Calculated with PW91 in SIESTA 5.4.2, the surface energy, band gap and ionisation energy of 6 films that contain nitrogen are collected in the table below.

| crystal | crystal structure | film | surface energy (J/m²) | band gap (eV) | ionisation energy (eV) |
|---|---|---|---|---|---|
| Al2PN(11-20) | R3m | 8.6 Å | 0.532 | 0.792 | 4.93 |
| Li2HfN2(10-11) | P-3m1 | 7.5 Å | 2.035 | 0.915 | 2.99 |
| Li2SnN2(10-11) | P-3m1 | 10.1 Å | 0.818 | 1.115 | 3.78 |
| LaVN2F2(110) | Imma | 10.7 Å | 0.615 | 1.412 | 5.27 |
| In2PN(11-20) | P3m1 | 3.9 Å | 0.401 | 1.640 | 5.36 |
| LaCuNCl(11-20) | R3m | 8.0 Å | 0.578 | 1.902 | 3.44 |

Of all entries, Li2HfN2(10-11) reaches the highest surface energy (2.035 J/m²) and In2PN(11-20) the lowest (0.401 J/m²). As the surface energy increases, the ionisation energy mostly decreases. Li2SnN2(10-11) and LaCuNCl(11-20) run against this tendency: Li2SnN2(10-11) has the higher surface energy (0.818 J/m² against 0.578 J/m²), yet its ionisation energy is higher, 3.78 eV against 3.44 eV.